This page collects the transverse speed of sound, minimum optical phonon frequency, elastic constant C12 and volume per atom of 17 crystals of space group P6_3/mmc, as calculated with MACE-MPA-0 in MACE 0.3.16.

| crystal | transverse speed of sound (km/s) | min. optical phonon at Γ (cm⁻¹) | C12 (GPa) | volume per atom (Å³) |
|---|---|---|---|---|
| AlInO3 | 3.949 | 91.4 | 138.68 | 11.2 |
| LuTaN2 | 3.788 | 93.2 | 213.37 | 11.5 |
| YTaN2 | 3.858 | 92.9 | 187.61 | 12.0 |
| Cu3Ir | 1.988 | 62.6 | 154.87 | 12.6 |
| Ti2RuC | 2.650 | 38.0 | 136.33 | 12.7 |
| CuScO2 | 3.023 | 40.4 | 73.66 | 13.1 |
| ScInO3 | 3.260 | 67.3 | 144.80 | 13.2 |
| Cr2AlGe | 2.163 | 41.1 | 80.69 | 13.7 |
| HfTa3C2 | 2.007 | 18.8 | 235.69 | 14.3 |
| SrCuN | 2.600 | 83.7 | 75.28 | 15.5 |
| Hf2InN | 2.563 | 46.5 | 81.33 | 16.8 |
| Nb2SiAs | 3.361 | 103.7 | 89.74 | 17.3 |
| KBa3Ru2O9 | 2.444 | −40.1 | 48.10 | 17.8 |
| Ti2In | 3.029 | 50.4 | 105.64 | 18.5 |
| LaZnPt2 | 1.768 | 27.0 | 100.40 | 19.4 |
| LaMoGe3 | 2.616 | 61.0 | 69.70 | 20.1 |
| BaAl2P2 | 3.427 | 50.5 | 41.85 | 24.3 |

There is a general tendency here: where the volume per atom is larger, the elastic constant C12 is usually lower. One exception is Ti2In against CuScO2: Ti2In has the larger volume per atom (18.5 Å³ against 13.1 Å³), yet its elastic constant C12 is higher, at 105.64 GPa compared with 73.66 GPa. The 3 crystals that contain tantalum have a mean elastic constant C12 of 212.22 GPa, compared with 95.79 GPa for the rest.

Negative values in the phonon table stand for imaginary frequencies, which means the structure is not stable in this form.